**A table of change in volume per atom, density of states near the Fermi level and distance to the site's neighbours for point defects in crystals that contain tantalum**

The table lists the change in volume per atom, density of states near the Fermi level and distance to the site's neighbours of 11 point defects in crystals that contain tantalum, calculated with PBEsol in VASP 6.6.1.

```json
[
  {"crystal": "TiTaSi2", "crystal structure": "Immm", "defect": "Hf-doped, cell of 32 atoms", "change in volume (%)": 1.2, "DOS within 0.4 eV of the Fermi level (states/eV per atom)": 0.495, "mean distance to neighbours (Å)": 2.84},
  {"crystal": "TaNbSi2", "crystal structure": "Pmm2", "defect": "W-doped, cell of 32 atoms", "change in volume (%)": -0.3, "DOS within 0.4 eV of the Fermi level (states/eV per atom)": 0.415, "mean distance to neighbours (Å)": 2.80},
  {"crystal": "TaAl3", "crystal structure": "I4/mmm", "defect": "2.08% Zn", "change in volume (%)": 0.0, "DOS within 0.4 eV of the Fermi level (states/eV per atom)": 0.189, "mean distance to neighbours (Å)": 2.80},
  {"crystal": "Ta3Al5", "crystal structure": "P4/mmm", "defect": "5% Si", "change in volume (%)": -0.3, "DOS within 0.4 eV of the Fermi level (states/eV per atom)": 0.444, "mean distance to neighbours (Å)": 2.80},
  {"crystal": "TiTaAl12Mo2", "crystal structure": "I4/mmm", "defect": "Ga-doped, cell of 32 atoms", "change in volume (%)": 0.0, "DOS within 0.4 eV of the Fermi level (states/eV per atom)": 0.381, "mean distance to neighbours (Å)": 2.78},
  {"crystal": "HfTaNb2C4", "crystal structure": "P4/mmm", "defect": "Zr-doped, cell of 32 atoms", "change in volume (%)": 0.9, "DOS within 0.4 eV of the Fermi level (states/eV per atom)": 0.308, "mean distance to neighbours (Å)": 2.29},
  {"crystal": "HfTaNbC3", "crystal structure": "P3m1", "defect": "Zr-doped, cell of 24 atoms", "change in volume (%)": 1.0, "DOS within 0.4 eV of the Fermi level (states/eV per atom)": 0.278, "mean distance to neighbours (Å)": 2.29},
  {"crystal": "BaTaO3", "crystal structure": "R-3m", "defect": "25% La, −2% biaxial strain in the (111) plane", "change in volume (%)": 6.9, "DOS within 0.4 eV of the Fermi level (states/eV per atom)": 0.276, "mean distance to neighbours (Å)": 2.26},
  {"crystal": "Ta4NbN5", "crystal structure": "Amm2", "defect": "20% O", "change in volume (%)": 0.8, "DOS within 0.4 eV of the Fermi level (states/eV per atom)": 0.265, "mean distance to neighbours (Å)": 2.26},
  {"crystal": "TaNb4N5", "crystal structure": "Cm", "defect": "10% O", "change in volume (%)": 0.2, "DOS within 0.4 eV of the Fermi level (states/eV per atom)": 0.158, "mean distance to neighbours (Å)": 2.23},
  {"crystal": "Ta2Si3C5", "crystal structure": "R3m", "defect": "16.7% Ga", "change in volume (%)": -0.6, "DOS within 0.4 eV of the Fermi level (states/eV per atom)": 0.268, "mean distance to neighbours (Å)": 2.04}
]
```

The highest density of states near the Fermi level belongs to Hf-doped TiTaSi2, at 0.495 states/eV per atom, while TaNb4N5 with 10% O has the lowest, at 0.158 states/eV per atom. Crystals with a larger distance to the site's neighbours mostly have a higher density of states near the Fermi level as well. The tendency does not hold for TaAl3 with 2.08% Zn and Zr-doped HfTaNb2C4. Although the distance to the site's neighbours of TaAl3 with 2.08% Zn is larger (2.80 Å against 2.29 Å), its density of states near the Fermi level is lower (0.189 states/eV per atom against 0.308 states/eV per atom). The distance to the site's neighbours is almost equal for TaAl3 with 2.08% Zn and Ga-doped TiTaAl12Mo2, at 2.80 Å and 2.78 Å, while the density of states near the Fermi level differs clearly, at 0.189 states/eV per atom and 0.381 states/eV per atom.